Here we look at 8 films with (11-20) faces that contain oxygen. The table shows their band gap and ionisation energy. We calculated these values with LDA, using GPAW 26.7.0. The crystal structures were relaxed before these calculations. This was done with another method, PBEsol.

| crystal | crystal structure | film | band gap (eV) | ionisation energy (eV) |
|---|---|---|---|---|
| Li2NbBiO6(11-20) | R-3 | 7.8 Å | 0.879 | 7.277 |
| TaAgO3(11-20) | R-3c | 8.2 Å | 1.635 | 6.167 |
| CdO(11-20) | wurtzite | 5.5 Å | 0.837 | 6.172 |
| LiNbO3(11-20) | R3c | 10.3 Å | 3.077 | 7.276 |
| LiInO2(11-20) | R-3m | 9.5 Å | 1.534 | 5.810 |
| MgBeO2(11-20) | P3m1 | 10.5 Å | 3.442 | 5.568 |
| Al2O3(11-20) | R-3 | 9.6 Å | 3.624 | 7.688 |
| MgZnO2(11-20) | P3m1 | 9.8 Å | 2.071 | 6.102 |

We looked for a connection between the ionisation energy and the band gap. In this table, none is clearly visible. The ionisation energy is highest for Al2O3(11-20). Its value is 7.688 eV. The ionisation energy is lowest for MgBeO2(11-20). Its value is 5.568 eV.